Calculated volume per atom and density of crystals that contain hafnium

Listed below are 8 crystals that contain hafnium with their volume per atom and density. The values were calculated in ABINIT 10.8.3 at the PBEsol level. The mean atomic mass in the table was not a result of the calculations but followed from the formula.

| crystal | structure | volume per atom (Å³) | mean atomic mass (u) | density (g/cm³) |
|---|---|---|---|---|
| HfC | NiAs type | 12.2 | 95 | 13.0 |
| HfC | rock salt | 12.2 | 95 | 12.9 |
| HfN | zinc blende | 14.4 | 96 | 11.1 |
| HfPbO3 | cubic perovskite | 13.9 | 87 | 10.4 |
| HfBe2 | P6/mmm | 12.8 | 66 | 8.5 |
| HfTe2 | CdI2 type | 29.0 | 145 | 8.3 |
| HfS2 | CdI2 type | 22.2 | 81 | 6.0 |
| HfS3 | P2_1/m | 20.2 | 69 | 5.7 |

Crystals with a higher density mostly had a smaller volume per atom. HfN and HfBe2 went against this. With a density of 11.1 g/cm³, HfN exceeded HfBe2, at 8.5 g/cm³, yet the volume per atom of HfN was 14.4 Å³ and thus larger than the 12.8 Å³ of HfBe2.

The atoms of HfN took up more room than those of HfBe2, yet HfN was the denser crystal. The reason was its higher mean atomic mass, 96 u compared with 66 u. The values for HfTe2 and HfS3 did not follow the tendency either. The density was 8.3 g/cm³ for HfTe2 and 5.7 g/cm³ for HfS3, so it was higher for HfTe2, and yet the volume per atom of HfTe2, at 29.0 Å³, was larger than the 20.2 Å³ of HfS3. The higher density of HfTe2 came from the mass of its atoms, which averaged 145 u against 69 u for HfS3. This outweighed its larger volume per atom.